# Results table: minimum direct gap, ionisation energy and electron affinity of films that contain nitrogen

Below are 17 films that contain nitrogen with their minimum direct gap, ionisation energy and electron affinity, as calculated using GPAW with PBE0@PBE. Structures used here had been relaxed beforehand with PBE.

| crystal | crystal structure | film | minimum direct gap (eV) | ionisation energy (eV) | electron affinity (eV) |
|---|---|---|---|---|---|
| InN(11-20) | – | 7 Å, In at the surface | 1.78 | 6.33 | 4.662 |
| GaIn2N3(100) | Cmc2_1 | 10.4 Å | 1.93 | 6.25 | 4.329 |
| GaInN2(110) | I-42d | 6.8 Å | 2.43 | 6.59 | 4.329 |
| InAlN2(11-20) | P3m1 | 10.0 Å | 2.63 | 6.42 | 3.798 |
| TaNO(001) | P2_1/c | 5.2 Å | 3.80 | 7.49 | 3.738 |
| ZnSiN2(11-20) | R3m | 9.2 Å | 3.18 | 6.80 | 3.625 |
| AlNO4(100) | I-4 | 9.2 Å | 5.66 | 9.18 | 3.598 |
| BN(110) | zinc blende | 9.0 Å | 4.94 | 7.96 | 3.486 |
| GaAlN2(11-20) | P3m1 | 4.8 Å | 3.47 | 6.69 | 3.229 |
| MgSiN2(11-20) | P3m1 | 4.7 Å | 3.54 | 6.42 | 2.896 |
| AlN(110) | zinc blende | 7.8 Å | 4.63 | 6.79 | 2.551 |
| YAl2InN4(11-20) | P3m1 | 8.5 Å | 3.05 | 5.54 | 2.499 |
| Li2SnN2(10-11) | P-3m1 | 5.1 Å | 2.74 | 4.80 | 2.274 |
| AlGaB2N4(11-20) | P3m1 | 7.2 Å | 4.06 | 6.30 | 2.243 |
| SrMg2N2(11-20) | P-3m1 | 7.3 Å | 2.30 | 4.51 | 2.211 |
| Sr2NF(11-20) | R-3m | 3.8 Å | 1.98 | 3.22 | 1.242 |
| Li2HfN2(10-11) | P-3m1 | 5.0 Å | 3.00 | 3.73 | 0.833 |

Of all entries, AlNO4(100) has the largest minimum direct gap at 5.66 eV, while InN(11-20) has the smallest at 1.78 eV. As a general tendency, a larger minimum direct gap goes with a higher ionisation energy in this table. Compare Li2HfN2(10-11) with InN(11-20). The minimum direct gap of Li2HfN2(10-11) is larger (3.00 eV against 1.78 eV), yet its ionisation energy (3.73 eV) is lower than that of InN(11-20) (6.33 eV). Comparing YAl2InN4(11-20) with GaInN2(110) gives another exception. The minimum direct gap is larger for YAl2InN4(11-20) (3.05 eV, compared with 2.43 eV for GaInN2(110)), yet the ionisation energy of YAl2InN4(11-20) is lower (5.54 eV, compared with 6.59 eV for GaInN2(110)).